Tabulated outward shift of the neighbours, defect formation energy and maximum shift of a host atom for point defects in crystals that contain arsenic

The following table gives the calculated outward shift of the neighbours, defect formation energy and maximum shift of a host atom of 9 point defects in crystals that contain arsenic. The calculations were carried out with MACE-MPA-0+D3(BJ) in MACE 0.3.16.

```
crystal      crystal structure                                                                         defect  mean outward shift of neighbours (Å)  defect formation energy (eV)  max. shift of a host atom (Å)
BAsO4                      I-4                                                    B vacancy, cell of 29 atoms                                  -0.1                        10.440                           0.60
BAs                   wurtzite                                             B-on-As antisite, cell of 36 atoms                                  -0.2                         1.928                           0.19
Ga5Sb2As2P                 R3m                              As-on-Ga antisite (site 3 of 5), cell of 30 atoms                                   0.1                         1.206                           0.10
Al2Ga3AsP4                Imm2                     Al-on-P antisite (next to 3 Al and 1 Ga), cell of 30 atoms                                   0.1                         2.978                           0.14
AlGa2In2As5                 Cm                              Al-on-Ga antisite (site 2 of 2), cell of 30 atoms                                   0.0                        -0.211                           0.03
Ga4SbAs2P                 Pmm2                                            As-on-Sb antisite, cell of 32 atoms                                  -0.1                        -0.462                           0.14
AlGaSbAs                   R3m  As-on-Ga antisite, +0.8% biaxial strain in the (0001) plane, cell of 28 atoms                                   0.1                         1.170                           0.07
Al3BAs2P2                 P3m1                     Al-on-As antisite (next to 1 Al and 3 B), cell of 32 atoms                                   0.0                         0.697                           0.07
Al3BAs4                    R3m                                     Al vacancy (site 3 of 3), cell of 31 atoms                                  -0.3                         2.967                           0.34
```

The largest maximum shift of a host atom in the table is found for the B vacancy in BAsO4 (0.60 Å), and the smallest maximum shift of a host atom for the Al-on-Ga antisite in AlGa2In2As5 (0.03 Å). The defect formation energy and the maximum shift of a host atom are broadly related in the same sense, a higher defect formation energy usually going with a larger maximum shift of a host atom. The tendency does not hold for the As-on-Ga antisite in AlGaSbAs and the As-on-Sb antisite in Ga4SbAs2P. Here the As-on-Ga antisite in AlGaSbAs has the higher defect formation energy (1.170 eV, against -0.462 eV for the As-on-Sb antisite in Ga4SbAs2P), but its maximum shift of a host atom, 0.07 Å, is smaller than the 0.14 Å found for the As-on-Sb antisite in Ga4SbAs2P. A mean maximum shift of a host atom of 0.30 Å is obtained for the 4 crystals that contain boron, as compared with 0.10 Å for the others. The defect energies refer to neutral defects, with atoms exchanged with the pure elements.